### Computed ionisation energy and minimum direct gap across films that contain selenium

Below you'll find ionisation energy and minimum direct gap of 6 films that contain selenium, as calculated with PBEsol+D3 in SIESTA.

| crystal | crystal structure | film | ionisation energy (eV) | minimum direct gap (eV) |
|---|---|---|---|---|
| MgZnSe2(11-20) | R3m | 6.1 Å | 5.72 | 2.463 |
| Hg5TeSe4(100) | I-4m2 | 4.4 Å | 5.29 | 1.331 |
| Zn3Te2Se(11-20) | P3m1 | 8.5 Å | 5.43 | 1.941 |
| Li2Se(111) | antifluorite | 10.3 Å | 4.45 | 3.500 |
| Zn2TeSe(10-10) | – | 7 Å, Se at the surface | 5.80 | 2.150 |
| GaCuSe2(110) | I-42d | 5.9 Å | 5.29 | 0.877 |

No clear trend links minimum direct gap to ionisation energy in this set.